# Crystals of space group I-4m2 with their computed elastic constant C33 and bulk modulus

For 9 crystals of space group I-4m2, the table gives the elastic constant C33 and bulk modulus. These are calculated values, obtained with SevenNet-0+D3(BJ) in SevenNet.

| crystal | C33 (GPa) | bulk modulus (GPa) |
|---|---|---|
| CdHg4S5 | 58.9 | 54.5 |
| Sc2AsPO8 | 352.8 | 155.2 |
| Ga5In2N7 | 229.1 | 164.8 |
| LaTaSi2O8 | 389.9 | 191.3 |
| CdHg4Te5 | 44.9 | 39.8 |
| Al3As2P | 114.9 | 82.4 |
| ZrHfGe2O8 | 408.1 | 199.2 |
| HfSi2SnO8 | 442.8 | 209.6 |
| Lu2AsPO8 | 341.0 | 151.1 |

At 442.8 GPa, HfSi2SnO8 tops the table in elastic constant C33, while CdHg4Te5 sits at the bottom with 44.9 GPa. Crystals with a higher elastic constant C33 tend to have a higher bulk modulus as well, though the trend has exceptions. A case that breaks the pattern is Sc2AsPO8. Its elastic constant C33 of 352.8 GPa is higher than the 229.1 GPa of Ga5In2N7, and yet its bulk modulus, at 155.2 GPa, is lower than the 164.8 GPa of Ga5In2N7. For the 5 entries that contain oxygen, the elastic constant C33 averages 386.9 GPa. For all other entries the average is 112.0 GPa.